The table below gives the volume per atom, band gap on the k-point mesh and net spin moment per atom of 10 crystals of three elements, calculated with PBE+U in VASP. Zero stands for any gap under 0.1 eV.

\begin{tabular}{lrrr}
\hline
crystal & volume per atom (Å³) & gap on the k-point mesh (eV) & net moment per atom (μB) \\
\hline
Eu3GaP3 (Cmce) & 26.1 & 0.00 & 3.00 \\
Gd2Ni8P (Amm2) & 14.0 & 0.00 & 1.23 \\
MnCu4F7 (F-43m) & 15.8 & 0.00 & 0.33 \\
Ca2FeF6 (Cmce) & 13.5 & 4.12 & 0.00 \\
Eu5Ir3Pb2 (I2\_13) & 28.2 & 0.00 & 3.57 \\
EuRu2C2 (Fddd) & 14.1 & 0.00 & 1.40 \\
Tl3NiF6 (Fm-3m) & 17.3 & 0.00 & 0.11 \\
Ni2Cu2O3 (Fddd) & 12.7 & 0.83 & 0.00 \\
Gd3Co11Si4 (P6/mmm) & 13.9 & 0.00 & 0.76 \\
Eu4Pd5P5 (Cmcm) & 20.2 & 0.00 & 2.00 \\
\hline
\end{tabular}

On the whole, a larger net spin moment per atom goes with a larger volume per atom. The tendency does not hold for Gd2Ni8P and Tl3NiF6. Here the crystal with the larger net spin moment per atom, Gd2Ni8P (1.23 μB against 0.11 μB), has the smaller volume per atom (14.0 Å³ against 17.3 Å³). Taking the 4 crystals that contain europium separately gives a mean net spin moment per atom of 2.49 μB, while the remaining crystals average 0.41 μB.